### Calculated gap between filled and empty levels and maximum atomic spin moment for point defects in crystals that contain phosphorus

Below are gap between filled and empty levels and maximum atomic spin moment of 10 point defects in crystals that contain phosphorus. None of the values is measured. They were computed in VASP 6.6.1 with HSE06. The geometries are r2SCAN-relaxed.

| crystal | crystal structure | defect | gap between filled and empty levels (eV) | max. spin moment of an atom (μB) |
|---|---|---|---|---|
| Al2Ga4InP7 | R3m | P vacancy (site 1 of 7), cell of 41 atoms | 0.000 | 0.142 |
| Al4GaAsP4 | Cm | Al-on-P antisite (site 2 of 4), cell of 30 atoms | 0.000 | 0.182 |
| GaAlP2 | P3m1 | Pb-doped, cell of 36 atoms | 0.000 | 0.086 |
| AlP | zinc blende | Al vacancy, cell of 53 atoms | 0.354 | 0.302 |
| CdGeP2 | I-42d | Si-doped, cell of 32 atoms | 0.457 | 0.196 |
| Al2GaAsP2 | I-4m2 | 10% Pb | 0.486 | 0.111 |
| CdP2 | Pna2_1 | P vacancy (site 1 of 2), cell of 23 atoms | 0.566 | 0.223 |
| ZnSnP2 | I-42d | Nb-doped, cell of 32 atoms | 0.660 | 0.668 |
| Li6PBrO5 | F-43m | P vacancy, cell of 51 atoms | 1.200 | 1.050 |
| ZrP2S6 | P4_2/m | Pb-doped, cell of 36 atoms | 1.361 | 0.295 |

The maximum atomic spin moment spans from 0.086 μB for Pb-doped GaAlP2 to 1.050 μB for the P vacancy in Li6PBrO5. The trend is positive. A larger gap between filled and empty levels usually comes with a larger maximum atomic spin moment. Not every pair fits. For Al2GaAsP2 with 10% Pb, the gap between filled and empty levels is 0.486 eV, larger than the 0.000 eV of the Al-on-P antisite in Al4GaAsP4. Its maximum atomic spin moment of 0.111 μB is smaller than the 0.182 μB of the Al-on-P antisite in Al4GaAsP4. Mean maximum atomic spin moment: 0.130 μB for the 4 crystals that contain gallium, 0.456 μB for all others.